# A table of ionisation energy and electron affinity for films that contain arsenic

We calculated the ionisation energy and electron affinity of 10 films that contain arsenic with LDA, using SIESTA, and list them in the table. The crystal structures had been relaxed beforehand with a different method, PBE.

| crystal | crystal structure | film | ionisation energy (eV) | electron affinity (eV) |
|---|---|---|---|---|
| K4BeAsP(11-20) | R3m | 5.7 Å | 1.70 | 0.75 |
| CdAs(001) | Pbca | 8.2 Å | 4.74 | 4.04 |
| Al3Ga2Sb4As(100) | Imm2 | 6.5 Å | 4.85 | 4.83 |
| GaAs(10-10) | wurtzite | 17.5 Å | 4.99 | 4.45 |
| In4AsP2N(11-20) | R3m | 6.1 Å | 5.04 | 4.56 |
| Ta2AsP(010) | Imm2 | 3.4 Å | 5.09 | 5.02 |
| AlGaInAs3(010) | Imm2 | 6.2 Å | 5.18 | 4.86 |
| MgSnAs2(110) | I-42d | 8.7 Å | 5.31 | 4.48 |
| Ga2AsP(11-20) | R3m | 6.0 Å | 5.31 | 4.95 |
| ScAsO4(110) | I4_1/amd | 4.8 Å | 8.02 | 5.04 |

Among these crystals, K4BeAsP(11-20) has the smallest electron affinity, 0.75 eV, and ScAsO4(110) the largest, 5.04 eV. Crystals with a larger electron affinity tend to have a higher ionisation energy as well. One exception is Ta2AsP(010), which has a larger electron affinity than MgSnAs2(110) (5.02 eV against 4.48 eV) but a lower ionisation energy (5.09 eV against 5.31 eV). For Ta2AsP(010) and ScAsO4(110), the electron affinities nearly agree at 5.02 eV and 5.04 eV, while the ionisation energies, 5.09 eV and 8.02 eV, are clearly apart.